## Films that contain indium: band gap, mean nearest-neighbour distance, electron affinity and ionisation energy

The band gap, mean nearest-neighbour distance, electron affinity and ionisation energy in this table were calculated for 11 films that contain indium with PBEsol. The calculations were run in VASP 6.6.1.

```json
[
  {"crystal": "InN(10-10)", "crystal structure": "wurtzite", "film": "12.3 Å", "band gap (eV)": 0.22, "mean nearest-neighbour distance (Å)": 2.11, "electron affinity (eV)": 4.980, "ionisation energy (eV)": 5.196},
  {"crystal": "Ga2InAs3(010)", "crystal structure": "Cmc2_1", "film": "10.6 Å", "band gap (eV)": 0.82, "mean nearest-neighbour distance (Å)": 2.46, "electron affinity (eV)": 4.071, "ionisation energy (eV)": 4.892},
  {"crystal": "In2PN(100)", "crystal structure": "–", "film": "8 Å, P at the surface", "band gap (eV)": 0.85, "mean nearest-neighbour distance (Å)": 2.21, "electron affinity (eV)": 4.432, "ionisation energy (eV)": 5.285},
  {"crystal": "AlGaInAs3(100)", "crystal structure": "–", "film": "8 Å, As at the surface", "band gap (eV)": 0.91, "mean nearest-neighbour distance (Å)": 2.48, "electron affinity (eV)": 4.103, "ionisation energy (eV)": 5.016},
  {"crystal": "LiInO2(001)", "crystal structure": "I4_1/amd", "film": "7.0 Å", "band gap (eV)": 0.94, "mean nearest-neighbour distance (Å)": 2.17, "electron affinity (eV)": 4.415, "ionisation energy (eV)": 5.353},
  {"crystal": "YAl2InN4(010)", "crystal structure": "–", "film": "12 Å, Y at the surface", "band gap (eV)": 0.96, "mean nearest-neighbour distance (Å)": 1.96, "electron affinity (eV)": 2.114, "ionisation energy (eV)": 3.075},
  {"crystal": "Ga3In2As5(11-20)", "crystal structure": "R3m", "film": "8.2 Å", "band gap (eV)": 0.99, "mean nearest-neighbour distance (Å)": 2.49, "electron affinity (eV)": 3.967, "ionisation energy (eV)": 4.961},
  {"crystal": "Ga2In2Sb3P(11-20)", "crystal structure": "–", "film": "9 Å, P at the surface", "band gap (eV)": 1.07, "mean nearest-neighbour distance (Å)": 2.54, "electron affinity (eV)": 3.924, "ionisation energy (eV)": 4.990},
  {"crystal": "In2O3(0001)", "crystal structure": "R-3c", "film": "4.9 Å", "band gap (eV)": 1.21, "mean nearest-neighbour distance (Å)": 2.03, "electron affinity (eV)": 4.445, "ionisation energy (eV)": 5.654},
  {"crystal": "InP(110)", "crystal structure": "–", "film": "8 Å, P at the surface", "band gap (eV)": 1.27, "mean nearest-neighbour distance (Å)": 2.52, "electron affinity (eV)": 3.953, "ionisation energy (eV)": 5.225},
  {"crystal": "LiInSe2(010)", "crystal structure": "Pna2_1", "film": "12.6 Å", "band gap (eV)": 1.83, "mean nearest-neighbour distance (Å)": 2.52, "electron affinity (eV)": 4.217, "ionisation energy (eV)": 6.050}
]
```

The ionisation energy ranges from 3.075 eV for YAl2InN4(010) to 6.050 eV for LiInSe2(010). Where the ionisation energy is higher, the electron affinity is mostly larger as well.

For LiInSe2(010) (ionisation energy 6.050 eV, electron affinity 4.217 eV) and InN(10-10) (ionisation energy 5.196 eV, electron affinity 4.980 eV), the tendency fails: the higher ionisation energy belongs to LiInSe2(010), yet its electron affinity is smaller. The 3 crystals that contain nitrogen have a mean ionisation energy of 4.519 eV, and the others one of 5.268 eV.